Results for crystals of four elements: net spin moments per atom

This page collects calculated net spin moments per atom for 13 crystals of four elements. The calculations used HSE06 as implemented in VASP. Structures come from an earlier relaxation with PBE. The column for mean atomic mass is taken from the formula of each crystal rather than calculated.

\begin{tabular}{lrr}
\hline
crystal & mean atomic mass (u) & net moment per atom (μB) \\
\hline
Ba2MnSnO6 (P-3m1) & 54 & 0.300 \\
Li2TaMn3O8 (C2/m) & 35 & 0.286 \\
HfTiV2O8 (Cmm2) & 38 & 0.167 \\
AlFeBi2O6 (R3) & 60 & 0.500 \\
LaCeTeO2 (I4mm) & 88 & 0.200 \\
BaLiTiH6 (F-43m) & 22 & 0.111 \\
Ba3CaMn4O12 (P-3m1) & 43 & 0.600 \\
FeNi2TeO6 (R3) & 40 & 0.801 \\
LaFe2BiO6 (R3) & 56 & 0.000 \\
Mn2InBiO6 (R3) & 53 & 0.800 \\
TiWCN (P3m1) & 64 & 0.250 \\
LaCr2BO6 (R32) & 35 & 0.000 \\
AlRuBi2O6 (R3) & 64 & 0.100 \\
\hline
\end{tabular}

Among the 3 crystals that contain lanthanum, the net spin moment per atom averages 0.067 μB. The other crystals average 0.392 μB. In this set, the mean atomic mass does not follow the net spin moment per atom in any clear way.